Survey of crystals that contain tellurium with respect to band gaps

Calculations with revPBE+D3(BJ) in GPAW were carried out for 12 crystals that contain tellurium. The table gives the resulting band gaps. The geometries were taken from an earlier relaxation carried out with PBE+D3(BJ). The mean atomic mass requires no calculation of the crystal, as it is fixed by the chemical formula.

\begin{tabular}{lrrr}
\hline
crystal & structure & band gap (eV) & mean atomic mass (u) \\
\hline
Sn2TeS3 & P2\_1/m & 0.000 & 76.9 \\
Bi2Sb2Te2SeS3 & Cm & 0.366 & 109.2 \\
AlInTe3 & Cm & 0.000 & 104.9 \\
Bi3Sb3Te6SeS2 & Cm & 0.151 & 126.7 \\
InSbTe3 & R3m & 0.000 & 123.9 \\
Bi2Te3 & R-3m & 0.343 & 160.2 \\
In3Sb3Te5Se4 & Cm & 0.000 & 110.9 \\
CuTe & Pmmn & 0.000 & 95.6 \\
Sb2TeSeS & R3m & 0.543 & 96.4 \\
BiSbTeSe2 & R3m & 0.168 & 123.3 \\
BiSbTe2S & R3m & 0.164 & 123.6 \\
BiSb3Te3S3 & Cm & 0.401 & 105.3 \\
\hline
\end{tabular}

No clear relation between the band gap and the mean atomic mass can be seen in this table.